# Calculated gap between filled and empty levels and defect formation energy of point defects in crystals that contain gallium

Listed here are gap between filled and empty levels and defect formation energy for 9 point defects in crystals that contain gallium. The values were obtained from calculations with r2SCAN in VASP.

```
crystal      crystal structure                                                     defect  gap between filled and empty levels (eV)  defect formation energy (eV)
ZnGaAgSe3                   Cm                        Ga-on-Ag antisite, cell of 36 atoms                                      0.91                          0.92
AlGaIn2AsP3               Amm2  P vacancy (next to 1 Al, 1 Ga and 2 In), cell of 31 atoms                                      0.00                          3.24
GaCuTe2                  I-42d                          Ga interstitial, cell of 33 atoms                                      0.00                          2.13
ScGaN2                    Imma                 Ga vacancy (site 1 of 2), cell of 31 atoms                                      0.00                          6.16
AlGa2InSb4                  Cm                        Ga-on-Al antisite, cell of 32 atoms                                      0.16                          0.06
GaP                zinc blende                         P-on-Ga antisite, cell of 32 atoms                                      0.39                          2.23
Ga2HgSe4                   I-4          Hg-on-Ga antisite (site 1 of 2), cell of 35 atoms                                      0.00                          2.38
YScAlGaN4                   Pm                         Y-on-Sc antisite, cell of 32 atoms                                      2.16                          0.44
Al2GaN3                 Cmc2_1          Ga-on-Al antisite (site 2 of 2), cell of 48 atoms                                      3.86                          2.05
```

Averaged over the 3 crystals that contain nitrogen, the gap between filled and empty levels is 2.01 eV. The remaining crystals average 0.24 eV. In general, the gap between filled and empty levels is smaller where the defect formation energy is higher. One exception is given by the Ga-on-Al antisite in Al2GaN3 and the Ga-on-Al antisite in AlGa2InSb4, with values of defect formation energy of 2.05 eV and 0.06 eV and values of gap between filled and empty levels of 3.86 eV and 0.16 eV. Here the crystal with the higher defect formation energy, the Ga-on-Al antisite in Al2GaN3, has the larger gap between filled and empty levels.